The density of states near the Fermi level and volume per atom of 10 crystals of space group Cmcm are given in the table. All of them were obtained from calculations with r2SCAN in the unnamed code.

```
crystal  DOS within 0.2 eV of the Fermi level (states/eV per atom)  volume per atom (Å³)
Ti2V                                                          1.21                 15.84
Rh2W                                                          0.78                 14.27
BaGe                                                          0.22                 33.09
AuSn                                                          0.43                 22.14
ZrPb2                                                         0.36                 25.40
ThGe2                                                         0.32                 23.58
NbP                                                           0.48                 15.45
YGe                                                           0.46                 22.73
AlSb                                                          0.38                 24.96
VGa                                                           0.47                 13.92
```

The density of states near the Fermi level is highest for Ti2V (1.21 states/eV per atom) and lowest for BaGe (0.22 states/eV per atom). The density of states near the Fermi level and the volume per atom mostly move in opposite directions here, with a higher density of states near the Fermi level usually meaning a smaller volume per atom. The tendency does not hold for Ti2V and VGa. Although Ti2V has a higher density of states near the Fermi level (1.21 states/eV per atom against 0.47 states/eV per atom), its volume per atom (15.84 Å³) is larger than that of VGa (13.92 Å³). The 3 crystals that contain germanium have a mean density of states near the Fermi level of 0.33 states/eV per atom, the others one of 0.59 states/eV per atom.